# Computed density, density of states near the Fermi level and lattice parameter a for crystals of space group P4/nmm that contain ruthenium

Calculations with LDA in SIESTA have now been completed for 6 crystals of space group P4/nmm that contain ruthenium, and the table presents the resulting density, density of states near the Fermi level and lattice parameter a. The mean atomic mass is included for reference. It is obtained from the formula and does not depend on the calculations.

| crystal | density (g/cm³) | DOS within 0.2 eV of the Fermi level (states/eV per atom) | a (Å) | mean atomic mass (u) |
|---|---|---|---|---|
| IrRu | 18.05 | 0.9 | 2.6732 | 147 |
| PdRu | 12.63 | 1.0 | 2.6735 | 104 |
| RhRu | 12.79 | 1.0 | 2.6537 | 102 |
| NiRu2 | 11.82 | 1.2 | 2.6187 | 87 |
| NiRu | 11.34 | 1.2 | 2.5899 | 80 |
| NbRuN | 9.39 | 0.7 | 2.9663 | 69 |

On the whole, lattice parameter a and density of states near the Fermi level move in opposite directions across the table, although individual crystals depart from this. This does not hold for PdRu and IrRu. The lattice parameter a is 2.6735 Å for PdRu and 2.6732 Å for IrRu, while the density of states near the Fermi level is 1.0 states/eV per atom and 0.9 states/eV per atom, so the density of states near the Fermi level of PdRu is higher. The lattice parameter a ranges from 2.5899 Å for NiRu to 2.9663 Å for NbRuN.